## Crystals of space group P6_3mc: Young's modulus, elastic constant C33 and elastic constant C13

The table below lists the Young's modulus, elastic constant C33 and elastic constant C13 of 14 crystals of space group P6_3mc, calculated with PBE in the unnamed code.

| crystal | Young's modulus (GPa) | C33 (GPa) | C13 (GPa) |
|---|---|---|---|
| CdS | 47.3 | 87.21 | 36.55 |
| ZnS | 85.8 | 132.45 | 38.76 |
| HfTiSbP | 174.9 | 193.50 | 88.57 |
| MgO | 127.2 | 201.42 | 66.60 |
| ZnO | 111.9 | 211.25 | 87.76 |
| ScNbInC | 208.2 | 224.02 | 53.31 |
| ZrSiC2 | 128.0 | 250.92 | 114.76 |
| HfSiC2 | 156.7 | 266.26 | 115.05 |
| TaC | 170.8 | 269.00 | 190.86 |
| SnC | 208.3 | 274.57 | 47.01 |
| Ti2AlN3 | 206.0 | 287.90 | 133.15 |
| NbSiC2 | 241.4 | 325.43 | 112.22 |
| MoSiC2 | 262.0 | 430.39 | 113.34 |
| SiC | 431.1 | 531.97 | 52.00 |

SiC shows the highest Young's modulus in the table (431.1 GPa), while the lowest belongs to CdS (47.3 GPa). Crystals with a higher elastic constant C33 mostly also have a higher Young's modulus. For ZrSiC2 (elastic constant C33 250.92 GPa, Young's modulus 128.0 GPa) and HfTiSbP (elastic constant C33 193.50 GPa, Young's modulus 174.9 GPa), the tendency fails: the higher elastic constant C33 belongs to ZrSiC2, yet its Young's modulus is lower. TaC and ScNbInC form a further exception. The elastic constant C33 of TaC is higher (269.00 GPa versus 224.02 GPa), while its Young's modulus (170.8 GPa) is lower than that of ScNbInC (208.2 GPa).